## Degree of spin polarisation near the Fermi level, net spin moment per atom and density of states near the Fermi level in crystals of four elements, calculated values

Values of degree of spin polarisation near the Fermi level, net spin moment per atom and density of states near the Fermi level for 12 crystals of four elements. They were calculated in SIESTA with LDA. Relaxation of the structures was done earlier, with rev-vdW-DF2. Mean atomic mass does not depend on the calculations. The formula fixes it.

```
crystal            degree of spin polarisation (%)  mean atomic mass (u)  net moment per atom (μB)  DOS within 0.2 eV of the Fermi level (states/eV per atom)
ZnCu2SnO5 (P3m1)                               6.5                  43.5                      0.02                                                      0.657
Sc2CoIrO6 (P4mm)                              13.9                  43.7                      0.03                                                      0.492
Ti2Si3Sn2C3 (R3m)                              5.7                  45.3                      0.05                                                      0.656
VSn2SeS5 (P3m1)                               88.6                  58.6                      0.11                                                      0.265
TiVSe3S (P3m1)                                16.7                  61.3                      0.15                                                      0.444
HfVSe2S2 (P-3m1)                              48.0                  75.2                      0.16                                                      0.329
VSnSe2S2 (P-3m1)                              71.4                  65.3                      0.17                                                      0.306
CoIrAs2O6 (P4mm)                              14.5                  49.7                      0.18                                                      0.578
CrRuBr3Cl3 (R3)                               89.5                  62.4                      0.25                                                      0.770
CoIrSb2O6 (P4mm)                              44.3                  59.1                      0.28                                                      0.727
InFePBr (P4mm)                                25.1                  70.4                      0.55                                                      0.836
Mn2Ge2TeSe3 (Pm)                              18.8                  77.5                      1.19                                                      0.281
```

Net spin moment per atom and mean atomic mass tend to rise together. Where the net spin moment per atom is larger, the mean atomic mass is mostly higher. Compare CoIrSb2O6 with HfVSe2S2. CoIrSb2O6 has the larger net spin moment per atom (0.28 μB against 0.16 μB), but its mean atomic mass is lower (59.1 u against 75.2 u). Mn2Ge2TeSe3 has the largest net spin moment per atom in the table, 1.19 μB. ZnCu2SnO5 has the smallest net spin moment per atom, 0.02 μB.